Calculated maximum atomic spin moment and gap between filled and empty levels for nitrogen-doped crystals

The table lists the maximum atomic spin moment and gap between filled and empty levels of 9 nitrogen-doped crystals, calculated with PBE+U in SIESTA. The calculations start from structures previously relaxed with PBE.

```
crystal    crystal structure                                                            defect  max. spin moment of an atom (μB)  gap between filled and empty levels (eV)
Ti3VO8                    Pm                                         N-doped, cell of 24 atoms                             0.995                                      1.97
BaTiO3                  Amm2                                         N-doped, cell of 30 atoms                             0.649                                      0.86
LiNbMnO4              P4_322                                         N-doped, cell of 28 atoms                             4.618                                      0.41
PbTiO3                  Cmm2  N-doped, +1% biaxial strain in the (110) plane, cell of 30 atoms                             0.671                                      0.32
Ni3SO6                    R3                                         N-doped, cell of 40 atoms                             1.719                                      0.25
KLaTi2O6                Amm2                                         N-doped, cell of 30 atoms                             0.779                                      0.17
SrCu2O2             I4_1/amd                                         N-doped, cell of 30 atoms                             0.397                                      0.12
NaTi2BiO6               C2/m                                         N-doped, cell of 30 atoms                             0.312                                      0.07
GaInCu2O4              P-6m2                                         N-doped, cell of 48 atoms                             0.185                                      0.00
```

Of the crystals in the table, N-doped Ti3VO8 has the largest gap between filled and empty levels (1.97 eV) and N-doped GaInCu2O4 the smallest gap between filled and empty levels (0.00 eV). Crystals with a larger gap between filled and empty levels tend to have a larger maximum atomic spin moment as well.

N-doped BaTiO3 departs from this trend. Its gap between filled and empty levels is larger than that of N-doped Ni3SO6 (0.86 eV against 0.25 eV), yet its maximum atomic spin moment is smaller (0.649 μB against 1.719 μB). N-doped Ti3VO8 and N-doped LiNbMnO4 likewise do not follow the tendency. The gap between filled and empty levels is larger for N-doped Ti3VO8 (1.97 eV) than for N-doped LiNbMnO4 (0.41 eV), whereas the maximum atomic spin moment is smaller for N-doped Ti3VO8 (0.995 μB) than for N-doped LiNbMnO4 (4.618 μB).